Point defects in crystals that contain magnesium, with computed defect formation energy, maximum shift of a host atom and gap between filled and empty levels

Listed below are the defect formation energy, maximum shift of a host atom and gap between filled and empty levels of 7 point defects in crystals that contain magnesium. None of the values is taken from experiment: each was calculated with PBEsol, with VASP 6.6.1 used for the runs.

```
crystal     crystal structure                                               defect  defect formation energy (eV)  max. shift of a host atom (Å)  gap between filled and empty levels (eV)
MgSc2S4                spinel                    Sc interstitial, cell of 29 atoms                        −0.889                            1.8                                       0.0
MgZn4O5                   R3m            O vacancy (site 4 of 5), cell of 29 atoms                         5.410                            0.3                                       0.6
MgAl2Se2S2             I4_1md                    Se interstitial, cell of 29 atoms                         1.867                            0.9                                       1.0
MgGeN2                    R3m                    Ge interstitial, cell of 29 atoms                         3.603                            1.6                                       1.1
MgZnSe2                  P3m1    Zn-on-Mg antisite (site 2 of 3), cell of 36 atoms                         1.097                            0.1                                       1.5
MgCO3                    R-3c                     C interstitial, cell of 31 atoms                         5.719                            0.7                                       1.9
Mg4ZnO5                  C2/m  O vacancy (next to 5 Mg and 1 Zn), cell of 29 atoms                         6.113                            0.4                                       2.8
```

A tendency can be seen in the table: where the gap between filled and empty levels is larger, the defect formation energy is usually higher too. If the Zn-on-Mg antisite in MgZnSe2 is compared with the O vacancy in MgZn4O5, the tendency is seen to be reversed. The gap between filled and empty levels of the Zn-on-Mg antisite in MgZnSe2 (1.5 eV) is larger than that of the O vacancy in MgZn4O5 (0.6 eV), whereas its defect formation energy (1.097 eV) is lower than that of the O vacancy in MgZn4O5 (5.410 eV). Of the crystals listed, the O vacancy in Mg4ZnO5 has the highest defect formation energy (6.113 eV), while the Sc interstitial in MgSc2S4 has the lowest defect formation energy (−0.889 eV). The defects are neutral, and their energies are given for atoms exchanged with the pure elements.